### Crystals of space group P6_3/mmc: computed bulk modulus, density and maximum zone-centre phonon frequency without LO shift

For 10 crystals of space group P6_3/mmc, the bulk modulus, density and maximum zone-centre phonon frequency without LO shift were computed with PET-MAD-S 1.6 in UPET. The table shows them.

```
crystal	bulk modulus (GPa)	density (g/cm³)	max. phonon at Γ, no LO shift (cm⁻¹)
Ta2CS	192	12.339	666.28
ZrMo2N3	257	8.483	638.57
Zr4AlN3	163	6.295	508.29
MgHfSi	104	7.288	389.92
HfNbN2	250	11.117	622.61
Hf2AsP	139	10.302	388.83
Ti3AlGe2	103	4.952	364.39
TaMo2N3	293	11.173	527.89
K2LiAs	16	2.235	272.52
ScTaP2	136	6.979	376.61
```

Crystals with a higher bulk modulus mostly have a higher maximum zone-centre phonon frequency without LO shift as well, though not without exceptions. TaMo2N3 and Ta2CS go against this. The bulk modulus of TaMo2N3 is higher (293 GPa against 192 GPa), but its maximum zone-centre phonon frequency without LO shift is lower (527.89 cm⁻¹ against 666.28 cm⁻¹). The maximum zone-centre phonon frequency without LO shift ranges from 272.52 cm⁻¹ for K2LiAs to 666.28 cm⁻¹ for Ta2CS. Averaged over the 4 crystals that contain nitrogen, the maximum zone-centre phonon frequency without LO shift is 574.34 cm⁻¹, against 409.76 cm⁻¹ for the rest.